Minimum direct gaps of crystals of space group Fd-3m

We calculated the minimum direct gaps of 7 crystals of space group Fd-3m. The method was RPBE, and the program was VASP. The crystal structures were relaxed beforehand with PBEsol. Unlike the other columns, the mean atomic mass follows directly from the formula.

| crystal | minimum direct gap (eV) | mean atomic mass (u) |
|---|---|---|
| Lu2Zr2O7 | 2.45 | 58.6 |
| Sc2Zr2O7 | 1.87 | 34.9 |
| Si2Sb2O7 | 2.64 | 37.4 |
| Ti2Sb2O7 | 1.99 | 41.0 |
| Sn2Sb2O7 | 2.39 | 53.9 |
| Y2Zr2O7 | 2.92 | 42.9 |
| Hf2Sb2O7 | 2.29 | 64.8 |

In this table, the mean atomic mass and the minimum direct gap show no clear relation. Y2Zr2O7 has the largest minimum direct gap in the table, 2.92 eV. Sc2Zr2O7 has the smallest, 1.87 eV.